## Computed band gaps across crystals of space group P4mm

The table lists band gaps for 14 crystals of space group P4mm, calculated with SCAN in GPAW 26.7.0. All structures were relaxed with PBEsol before these calculations. Mean atomic masses come from the chemical formulas, not from the calculations.

```
crystal     mean atomic mass (u)  band gap (eV)
Ba2HfTiO6                   59.7          2.927
HfPbO3                      86.7          2.553
ZrHfPb2O6                   78.0          2.491
PbZrO3                      69.3          2.450
BaSrTiSnO6                  48.8          2.352
BaTiO3                      46.6          2.254
PbTiO3                      60.6          2.101
HfTiPb2O6                   73.7          2.067
ZrTiGe2O6                   38.0          1.831
ScAl2GaN4                   28.1          1.231
Al2CuAg                     56.3          0.000
GaTlTeSe                   120.2          0.000
Cu3Se2                      69.7          0.000
Au3Se2                     149.8          0.000
```

Averaged over the 9 crystals that contain oxygen, the band gap is 2.336 eV. The others average 0.246 eV. The table shows no consistent connection between band gap and mean atomic mass.